The outward shift of the neighbours, defect formation energy and maximum shift of a host atom of 8 point defects in crystals that contain nitrogen were calculated with PBE+D3(BJ), using VASP, and are given in the table.

| crystal | crystal structure | defect | mean outward shift of neighbours (Å) | defect formation energy (eV) | max. shift of a host atom (Å) |
|---|---|---|---|---|---|
| HfNCl | R-3m | Cl vacancy, cell of 23 atoms | 0.001 | 4.1 | 0.07 |
| GaBPN | P-6m2 | P-on-B antisite, cell of 36 atoms | 0.041 | 1.0 | 0.34 |
| TiBrN | Pmmn | Ti vacancy, cell of 23 atoms | 0.112 | 10.7 | 0.20 |
| TiIN | Pmmn | N vacancy, cell of 23 atoms | 0.117 | 2.3 | 0.37 |
| Sc3Se3N | P-62m | Sc-on-Se antisite, cell of 28 atoms | 0.144 | 1.4 | 2.02 |
| AlB5P3N3 | Cm | N vacancy (site 2 of 3), cell of 35 atoms | 0.211 | 3.4 | 0.67 |
| CuC2S2N2 | P-1 | Cu vacancy, cell of 27 atoms | 0.246 | 2.1 | 0.34 |
| Zn2NCl | P3m1 | Zn vacancy (3-fold site), +2% biaxial strain in the (0001) plane, cell of 35 atoms | 0.332 | 3.5 | 0.33 |

The Ti vacancy in TiBrN has the highest defect formation energy at 10.7 eV. The P-on-B antisite in GaBPN has the lowest defect formation energy at 1.0 eV. Defect formation energy tends to be lower where maximum shift of a host atom is larger. One exception: the maximum shift of a host atom of the N vacancy in AlB5P3N3 is larger than that of the P-on-B antisite in GaBPN, 0.67 Å against 0.34 Å, yet its defect formation energy, 3.4 eV, is higher than 1.0 eV.